Minimum optical phonon frequency, maximum zone-centre phonon frequency without LO shift and shear modulus of crystals that contain silicon

Calculations with MACE-MPA-0+D3(BJ) in MACE provide the minimum optical phonon frequency, maximum zone-centre phonon frequency without LO shift and shear modulus of the 17 crystals that contain silicon shown in the table below. The mean atomic mass given in the table is not a result of the calculations but follows directly from the formula.

```
crystal            min. optical phonon at Γ (cm⁻¹)  mean atomic mass (u)  max. phonon at Γ, no LO shift (cm⁻¹)  shear modulus (GPa)
Si3CO8 (C2)                                  74.25                    19                                  1154                49.30
HfSi4GeO12 (C2)                              46.95                    31                                  1106                25.40
Sc2SiGeO7 (Cm)                               92.01                    28                                  1028                58.99
ScTaSi2O8 (I-4m2)                           140.74                    34                                  1016                98.73
Sc2SiSnO7 (Cm)                               69.68                    32                                  1003                46.86
HfSiN2O (Cc)                                113.23                    50                                   940                50.93
SiGe3N4O2 (P1)                              141.46                    33                                   931                61.14
Si2GeSnO8 (Pmmm)                            109.81                    31                                   929               137.09
Si2GeSnO8 (Cmm2)                            173.48                    31                                   891               149.15
ZrSi2GeO8 (P2/m)                            150.46                    29                                   860               144.75
GaSiO3 (P-31m)                              175.60                    29                                   774                65.25
La2Si2O7 (Fd-3m)                             53.51                    41                                   687               104.11
ZnSiO3 (R3m)                                 76.98                    28                                   684                38.42
CoIrSi2 (P2_1)                              109.17                    77                                   439               124.24
SiGeP2 (Cm)                                  66.02                    41                                   438                26.96
NiRuSi2 (P2_1)                              130.19                    54                                   403                96.38
Mg3ZnSi4As8 (P1)                             57.88                    53                                   392                22.76
```

Crystals with a higher shear modulus tend, on the whole, to have a higher minimum optical phonon frequency as well. La2Si2O7 departs from this tendency. Its shear modulus is higher than that of HfSiN2O (104.11 GPa against 50.93 GPa), yet its minimum optical phonon frequency is lower (53.51 cm⁻¹ against 113.23 cm⁻¹). A similar exception is presented by Si2GeSnO8 (Pmmm) and GaSiO3. Of the two, Si2GeSnO8 (Pmmm) has the higher shear modulus (137.09 GPa and 65.25 GPa, respectively), while its minimum optical phonon frequency of 109.81 cm⁻¹ is nonetheless lower than the value of 175.60 cm⁻¹ obtained for GaSiO3. At the extremes of the table are GaSiO3, whose minimum optical phonon frequency of 175.60 cm⁻¹ is the highest minimum optical phonon frequency listed, and HfSi4GeO12, whose minimum optical phonon frequency of 46.95 cm⁻¹ is the lowest minimum optical phonon frequency.